The table below lists the surface energy and mean nearest-neighbour distance of 10 films that contain titanium, calculated with MEAM in LAMMPS.

```
crystal	crystal structure	film	surface energy (J/m²)	mean nearest-neighbour distance (Å)
TiN(001)	rock salt	17.0 Å	1.3	2.09
TiPd3(0001)	P6_3/mmc	11.3 Å	2.0	2.74
TiAlNi2(110)	Heusler	6.2 Å	2.0	2.49
TiAl3Ni2(10-10)	P-3m1	4.8 Å	1.4	2.54
TiAl4Ni(010)	Amm2	5.9 Å	1.4	2.65
TiNi3(111)	Cu3Au type	6.2 Å	2.1	2.51
TiPt3(111)	Cu3Au type	9.0 Å	2.2	2.77
TiCo(110)	CsCl type	8.4 Å	2.7	2.50
TiPt(100)	Pmma	9.1 Å	2.5	2.77
TiAl(101)	P4/mmm	11.5 Å	1.5	2.80
```

- The mean nearest-neighbour distance did not follow the surface energy in any clear way here.
- At the top of the range for surface energy was TiCo(110) with 2.7 J/m². At the bottom was TiN(001) with 1.3 J/m².
- For the 4 crystals that contain aluminium, the mean surface energy came to 1.6 J/m², compared with 2.1 J/m² for the others.